### Results for point defects in crystals that contain sulfur: outward shift of the neighbours, maximum shift of a host atom and defect formation energy

We calculated outward shift of the neighbours, maximum shift of a host atom and defect formation energy for 8 point defects in crystals that contain sulfur. All values come from PET-OMat-S calculations carried out in UPET.

```
crystal     crystal structure                                                                                defect  mean outward shift of neighbours (Å)  max. shift of a host atom (Å)  defect formation energy (eV)
Al2S3                      Cc                                            Al vacancy (site 2 of 2), cell of 29 atoms                                  -0.3                           1.02                           2.0
Sb2S3                       –                               Sb-on-S antisite (1-fold site), sheet, cell of 30 atoms                                  -0.1                           0.26                           1.2
Na6S2ClO8F              Fm-3m                                                           S vacancy, cell of 35 atoms                                  -0.2                           0.19                          14.3
Zn2SeS                   C222                Zn vacancy, +0.75% biaxial strain in the (110) plane, cell of 31 atoms                                  -0.1                           0.14                           3.5
NiS2                     Pa-3                                                    Ni-on-S antisite, cell of 24 atoms                                   0.1                           0.13                           0.7
In5AgSe4S4              P-42m                                            In vacancy (next to 4 S), cell of 27 atoms                                   0.0                           0.12                           3.7
ZnS                    P6_3mc  Zn vacancy (site 1 of 2), +1.6% biaxial strain in the (0001) plane, cell of 31 atoms                                   0.0                           0.10                           3.9
VCu3S4                  I-42m                                                    Cu-on-V antisite, cell of 32 atoms                                   0.0                           0.09                           2.7
```

Of all the entries, the Al vacancy in Al2S3 reaches the largest maximum shift of a host atom and the Cu-on-V antisite in VCu3S4 the smallest, with 1.02 Å and 0.09 Å respectively. As a rule, though not without exceptions, the outward shift of the neighbours is smaller for crystals whose maximum shift of a host atom is larger. The tendency does not hold for the Ni-on-S antisite in NiS2 and the Zn vacancy in ZnS. Although the maximum shift of a host atom of the Ni-on-S antisite in NiS2 is larger (0.13 Å compared with 0.10 Å), its outward shift of the neighbours of 0.1 Å is larger than the 0.0 Å of the Zn vacancy in ZnS.

The energies listed are those of neutral defects, where atoms are exchanged with the pure elements.